**Surface energy and mean nearest-neighbour distance of films that contain aluminium**

This brief covers 12 films that contain aluminium. For each, it gives surface energy and mean nearest-neighbour distance. The values come from PET-OMat-S calculations run in UPET.

```json
[
  {"crystal": "AlB2N3(100)", "crystal structure": "I-4m2", "film": "4.1 Å", "surface energy (J/m²)": 2.3, "mean nearest-neighbour distance (Å)": 1.584},
  {"crystal": "YAl2N3(110)", "crystal structure": "Cmc2_1", "film": "15.0 Å", "surface energy (J/m²)": 1.5, "mean nearest-neighbour distance (Å)": 1.939},
  {"crystal": "AlMoB(001)", "crystal structure": "Cmcm", "film": "6.2 Å", "surface energy (J/m²)": 2.7, "mean nearest-neighbour distance (Å)": 2.142},
  {"crystal": "Al3AsP2(010)", "crystal structure": "Imm2", "film": "5.9 Å", "surface energy (J/m²)": 0.9, "mean nearest-neighbour distance (Å)": 2.372},
  {"crystal": "AlAs(11-20)", "crystal structure": "wurtzite", "film": "10.0 Å", "surface energy (J/m²)": 0.6, "mean nearest-neighbour distance (Å)": 2.455},
  {"crystal": "AlCo2Ni(100)", "crystal structure": "I4/mmm", "film": "7.1 Å", "surface energy (J/m²)": 2.3, "mean nearest-neighbour distance (Å)": 2.455},
  {"crystal": "Al5Ni2PtRu2(110)", "crystal structure": "P4/mmm", "film": "6.4 Å", "surface energy (J/m²)": 1.6, "mean nearest-neighbour distance (Å)": 2.519},
  {"crystal": "Al5Co(001)", "crystal structure": "P2/m", "film": "19.4 Å", "surface energy (J/m²)": 0.8, "mean nearest-neighbour distance (Å)": 2.597},
  {"crystal": "AlAuTe2(11-20)", "crystal structure": "P3m1", "film": "8.8 Å", "surface energy (J/m²)": -0.1, "mean nearest-neighbour distance (Å)": 2.643},
  {"crystal": "AlSb(110)", "crystal structure": "zinc blende", "film": "13.2 Å", "surface energy (J/m²)": 0.5, "mean nearest-neighbour distance (Å)": 2.684},
  {"crystal": "Al2In3Sb4As(11-20)", "crystal structure": "R3m", "film": "6.7 Å", "surface energy (J/m²)": 0.4, "mean nearest-neighbour distance (Å)": 2.703},
  {"crystal": "Sc2ZnAl(110)", "crystal structure": "Heusler", "film": "9.4 Å", "surface energy (J/m²)": 1.2, "mean nearest-neighbour distance (Å)": 2.874}
]
```

The highest surface energy belongs to AlMoB(001), at 2.7 J/m². The lowest belongs to AlAuTe2(11-20), at -0.1 J/m². The mean nearest-neighbour distance and the surface energy tend to move in opposite directions. Crystals with a larger mean nearest-neighbour distance mostly have a lower surface energy. Compare Al5Ni2PtRu2(110) with Al3AsP2(010). The mean nearest-neighbour distance of Al5Ni2PtRu2(110) is larger, at 2.519 Å against 2.372 Å. The surface energy of Al5Ni2PtRu2(110) is higher, at 1.6 J/m² against 0.9 J/m². This breaks the trend. A mean surface energy of 0.6 J/m² holds for the 3 crystals that contain arsenic. The remaining ones average 1.4 J/m².